Mean nearest-neighbour distance, longitudinal speed of sound and Young's modulus for a set of crystals of four elements

Listed: mean nearest-neighbour distance, longitudinal speed of sound and Young's modulus of 18 crystals of four elements, computed with PET-OMat-S+D3(BJ) in UPET.

| crystal | structure | mean nearest-neighbour distance (Å) | longitudinal speed of sound (km/s) | Young's modulus (GPa) |
|---|---|---|---|---|
| AlGa3In4N8 | Pm | 2.00 | 6.29 | 190.8 |
| YAlInN3 | P2_1 | 2.00 | 6.32 | 140.9 |
| ScGaInN3 | P2_1 | 2.02 | 6.36 | 151.2 |
| AlGaPN | P3m1 | 2.06 | 6.87 | 137.8 |
| ZnAgPS4 | I-4 | 2.16 | 3.97 | 37.6 |
| GaInBP3 | P3m1 | 2.19 | 5.47 | 78.4 |
| Sc6AlInN8 | Pm | 2.19 | 8.93 | 342.1 |
| K2MgSnF6 | C2/m | 2.27 | 4.55 | 52.3 |
| Co4SbAs3S4 | R3 | 2.29 | 6.38 | 242.0 |
| Al2Ga4Sb3As3 | P3m1 | 2.52 | 4.53 | 81.9 |
| MgCdSn2P4 | I-4 | 2.52 | 4.88 | 74.2 |
| AlInBiAs | R3m | 2.58 | 3.67 | 60.3 |
| Zr3HfSi4S4 | I4mm | 2.58 | 6.79 | 243.9 |
| Cd4Te2SeS | P-42m | 2.65 | 3.39 | 34.9 |
| AlGaInSb3 | Pm | 2.69 | 3.92 | 61.4 |
| AlGa2In3Sb6 | P3m1 | 2.72 | 3.64 | 52.5 |
| Cs2V2I3Br3 | P-6m2 | 2.96 | 2.25 | 17.1 |
| Cs5Sr2Bi2Sb | I4mm | 3.74 | 2.34 | 20.4 |

At 342.1 GPa, the Young's modulus of Sc6AlInN8 is the highest in the table. The lowest is that of Cs2V2I3Br3, at 17.1 GPa. A higher longitudinal speed of sound mostly goes with a higher Young's modulus here. The trend is not followed by AlGaPN and AlGa3In4N8. The longitudinal speed of sound of AlGaPN is higher (6.87 km/s, against 6.29 km/s for AlGa3In4N8), while the Young's modulus of AlGaPN, at 137.8 GPa, is lower than the 190.8 GPa of AlGa3In4N8. The mean Young's modulus is 192.6 GPa for the 5 crystals that contain nitrogen and 81.3 GPa for all others.